Below are 7 crystals of space group Cm. The mean nearest-neighbour distance and formation energy in the table come from PBE calculations run in GPAW. The calculations do not produce the mean atomic mass. It is taken from the formula.

| crystal | mean nearest-neighbour distance (Å) | formation energy (eV/atom) | mean atomic mass (u) |
|---|---|---|---|
| Al3Ga3BiSb3As2 | 2.58 | -0.20 | 84.5 |
| NiCu4Ag | 2.56 | 0.08 | 70.1 |
| Al2Ga2InSb2As3 | 2.54 | -0.27 | 77.7 |
| SiGeSn | 2.48 | 0.07 | 73.1 |
| Si3Ge4Pb | 2.47 | 0.16 | 72.7 |
| Al2GaAs2P | 2.43 | -0.48 | 50.8 |
| Si9Ge5 | 2.39 | 0.02 | 44.0 |

There is a tendency for the mean nearest-neighbour distance to be larger where the mean atomic mass is higher. SiGeSn and NiCu4Ag go against this: the mean atomic mass of SiGeSn is higher (73.1 u against 70.1 u), yet its mean nearest-neighbour distance is smaller (2.48 Å against 2.56 Å). Of all entries, Al3Ga3BiSb3As2 has the largest mean nearest-neighbour distance (2.58 Å), while the mean nearest-neighbour distance of Si9Ge5 is smallest (2.39 Å).